## Results for crystals that contain manganese: effective electron mass and maximum atomic spin moment

Below, the effective electron mass and maximum atomic spin moment are listed for 13 crystals that contain manganese. These values were obtained from calculations with r2SCAN in VASP. The column with the mean atomic mass is given by the formula alone and is not a calculated result.

\begin{tabular}{lrrrr}
\hline
crystal & structure & electron mass (mₑ) & mean atomic mass (u) & max. spin moment of an atom (μB) \\
\hline
MnF2 & P4\_2/mnm & 0.5 & 30.98 & 4.60 \\
MnSO4 & Cmcm & 1.7 & 25.17 & 4.60 \\
MnGeO3 & R3c & 0.3 & 35.11 & 4.53 \\
VMnCuO4 & Cmcm & 3.5 & 33.35 & 4.44 \\
Cs2MnTe2 & Ibam & 5.0 & 115.19 & 4.39 \\
MnCd3Se4 & Pmm2 & 0.1 & 88.51 & 4.38 \\
V2Mn2O7 & C2/m & 1.4 & 29.43 & 4.38 \\
MnCd3Te4 & Pmm2 & 0.1 & 112.82 & 4.37 \\
Cs2MnS2 & Ibam & 0.8 & 76.98 & 4.36 \\
MnCu2SiS4 & Pmn2\_1 & 1.2 & 42.29 & 4.34 \\
KMnH3 & cubic perovskite & 1.4 & 19.41 & 4.25 \\
MnCuO2 & P-1 & 1.0 & 37.62 & 3.70 \\
Li7Mn4RhO12 & C2 & 2.4 & 23.47 & 3.65 \\
\hline
\end{tabular}

Within this table, the mean atomic mass gives no clear indication of the maximum atomic spin moment.